## Data on crystals of space group I4/mmm: density and volume per atom

All density and volume per atom values for the 15 crystals of space group I4/mmm below were calculated in the unnamed plane-wave code at the PBE level.

```json
[
  {"crystal": "W3C", "density (g/cm³)": 16.8, "volume per atom (Å³)": 14.0},
  {"crystal": "Hg3Te", "density (g/cm³)": 9.7, "volume per atom (Å³)": 31.1},
  {"crystal": "Hf3WSi2", "density (g/cm³)": 8.5, "volume per atom (Å³)": 25.2},
  {"crystal": "Hf4Cl3", "density (g/cm³)": 8.1, "volume per atom (Å³)": 23.9},
  {"crystal": "NiO", "density (g/cm³)": 6.5, "volume per atom (Å³)": 9.6},
  {"crystal": "Cd4SbO", "density (g/cm³)": 5.8, "volume per atom (Å³)": 28.1},
  {"crystal": "Si2Sn", "density (g/cm³)": 4.6, "volume per atom (Å³)": 21.1},
  {"crystal": "BAs2", "density (g/cm³)": 4.6, "volume per atom (Å³)": 19.4},
  {"crystal": "Ga3S2", "density (g/cm³)": 4.4, "volume per atom (Å³)": 20.9},
  {"crystal": "Mg2As", "density (g/cm³)": 3.0, "volume per atom (Å³)": 23.1},
  {"crystal": "Al2Si", "density (g/cm³)": 2.8, "volume per atom (Å³)": 16.0},
  {"crystal": "Si2C", "density (g/cm³)": 2.6, "volume per atom (Å³)": 14.3},
  {"crystal": "NaEuC4", "density (g/cm³)": 2.4, "volume per atom (Å³)": 25.4},
  {"crystal": "Be2Al", "density (g/cm³)": 2.1, "volume per atom (Å³)": 11.6},
  {"crystal": "K4SBr2", "density (g/cm³)": 1.9, "volume per atom (Å³)": 43.4}
]
```

No evident connection between the density and the volume per atom emerges from these data. The density of a crystal equals its mean atomic mass divided by its volume per atom. When the mass is given in u and the volume in Å³, the result times 1.6605 is the density in g/cm³.